For 12 crystals that contain sulfur, the table gives volume per atom and band gap. The values come from MS2 calculations that I run in VASP.

| crystal | structure | volume per atom (Å³) | band gap (eV) |
|---|---|---|---|
| NbS | NiAs type | 15.7 | 0.00 |
| Cd5HgTe3S3 | P3m1 | 29.9 | 0.00 |
| LaS | rock salt | 25.1 | 0.00 |
| Ge2TeS | P4/mmm | 22.9 | 0.00 |
| Ge4TeS3 | Pm-3m | 21.4 | 0.00 |
| KNbS3 | R3m | 23.9 | 0.62 |
| CdS | rock salt | 20.2 | 0.66 |
| CsBiS2 | R-3m | 30.5 | 1.47 |
| CdS | wurtzite | 25.4 | 1.52 |
| AlAgSeS | I2_12_12_1 | 22.6 | 1.96 |
| Rb2Y2S3O | Pm | 25.2 | 2.65 |
| ZnBeS2 | R3m | 16.8 | 3.19 |

In this table, the band gap does not follow the volume per atom in any clear way. Averaged over the crystals that contain tellurium, 3 in all, the band gap is 0.00 eV. For the rest it is 1.34 eV.